**Table of minimum direct gaps for crystals of four elements**

The following minimum direct gaps of 8 crystals of four elements come from calculations I ran in SIESTA with vdW-DF-cx. I took the structures from an earlier relaxation at the PBEsol level. I did not calculate the mean atomic mass. It follows from the chemical formula.

| crystal | structure | minimum direct gap (eV) | mean atomic mass (u) |
|---|---|---|---|
| Ti2GaCuS6 | R3 | 0.42 | 42.14 |
| Ti2GaCuO6 | R3 | 1.08 | 32.50 |
| BaNi2P2O8 | R-3 | 1.48 | 34.20 |
| HfTiGe2O8 | C222 | 2.97 | 41.63 |
| Zr2HfTiO8 | C222 | 3.02 | 44.73 |
| Sr2ZrSnO6 | P4/mmm | 3.67 | 48.12 |
| Sr2ZrHfO6 | P4/mmm | 3.70 | 54.09 |
| Ba2Zr2Hf3O12 | R-3 | 4.40 | 62.35 |

At the top end of minimum direct gap is Ba2Zr2Hf3O12 with 4.40 eV. At the bottom end is Ti2GaCuS6 with 0.42 eV. As a rule, a larger minimum direct gap goes with a higher mean atomic mass in this table, with some exceptions. BaNi2P2O8 goes against this. Its minimum direct gap is larger than that of Ti2GaCuS6 (1.48 eV against 0.42 eV), yet its mean atomic mass is lower (34.20 u against 42.14 u).